The table below lists the net spin moment per atom and formation energy of 6 crystals of two elements. I calculated all values with MS2 in VASP 6.6.1.

```
crystal,structure,net moment per atom (μB),formation energy (eV/atom)
FePd,P4/mmm,1.7,-0.0892
MnHg,CsCl type,2.0,0.0959
MnGa4,Im-3m,0.0,-0.1951
MnAl,P4/mmm,0.0,-0.1367
MnAl,CsCl type,1.0,-0.2546
MnZn,CsCl type,1.4,0.0066
```

As a rule, where the formation energy is higher, the net spin moment per atom is larger too. Among the exceptions I count MnAl (P4/mmm) and MnAl (CsCl type). Here the crystal with the higher formation energy, MnAl (P4/mmm) (−0.1367 eV/atom against −0.2546 eV/atom), has the smaller net spin moment per atom (0.0 μB against 1.0 μB). Of all entries, MnHg has the highest formation energy, at 0.0959 eV/atom, and MnAl (CsCl type) the lowest, at −0.2546 eV/atom.